# Calculated mean nearest-neighbour distance, density of states near the Fermi level and work function of films that contain tantalum

Using CP2K with PBEsol, we calculated the mean nearest-neighbour distance, density of states near the Fermi level and work function of 10 films that contain tantalum. The table summarizes the values.

| crystal | crystal structure | film | mean nearest-neighbour distance (Å) | DOS within 0.2 eV of the Fermi level (states/eV per atom) | work function (eV) |
|---|---|---|---|---|---|
| TiTaV3(110) | – | 8 Å, Ti at the surface | 2.4889 | 1.38 | 3.814 |
| TiTaSi2(010) | – | 8 Å, Ta at the surface | 2.6180 | 0.67 | 4.212 |
| TaN(11-20) | – | 9 Å, Ta at the surface | 2.1404 | 0.50 | 4.556 |
| Ta2NbN3(11-20) | – | 9 Å, Nb at the surface | 2.1480 | 0.50 | 4.056 |
| TaNbRu2(110) | P4/mmm | 6.4 Å | 2.6438 | 0.83 | 4.821 |
| TiTaSi(001) | – | 7 Å, Ta at the surface | 2.5816 | 1.12 | 4.838 |
| TaAlRu2(110) | P4/mmm | 4.4 Å | 2.5576 | 0.92 | 4.891 |
| TaSi2(001) | Fddd | 6.5 Å | 2.5934 | 0.85 | 4.483 |
| Ta2WN3(11-20) | – | 9 Å, W at the surface | 2.1280 | 0.44 | 4.828 |
| TaNi2(001) | I4/mmm | 3.9 Å | 2.5849 | 1.26 | 4.849 |

The work function ranges from 3.814 eV for TiTaV3(110) to 4.891 eV for TaAlRu2(110). No consistent pattern links the density of states near the Fermi level to the work function here. The mean work function is 4.288 eV for the 3 crystals that contain titanium, and 4.641 eV for all the others.